The table below gives calculated band gaps for 7 crystals that contain indium, obtained with PBE as implemented in PySCF. Structures were taken as relaxed with PBEsol prior to the calculations reported here. The column giving mean atomic mass is obtained from each formula and is not an outcome of the calculations.

```
crystal,band gap (eV),mean atomic mass (u)
Sc3GaIn2N6 (P2/m),1.4,43.19
InAlN2 (Pmn2_1),1.1,42.45
InS (Pnnm),0.9,73.44
ScInAg2O4 (P-3m1),0.8,54.94
InAs (wurtzite),0.0,94.87
Ga2InSbAs2 (P3m1),0.0,87.64
GaInSbP (P3m1),0.0,84.32
```

There is a broad tendency for a larger band gap to go with a lower mean atomic mass. The trend does not hold for Sc3GaIn2N6 and InAlN2. Although Sc3GaIn2N6 has the larger band gap of the two (1.4 eV versus 1.1 eV), its mean atomic mass of 43.19 u is higher than that of InAlN2 (42.45 u).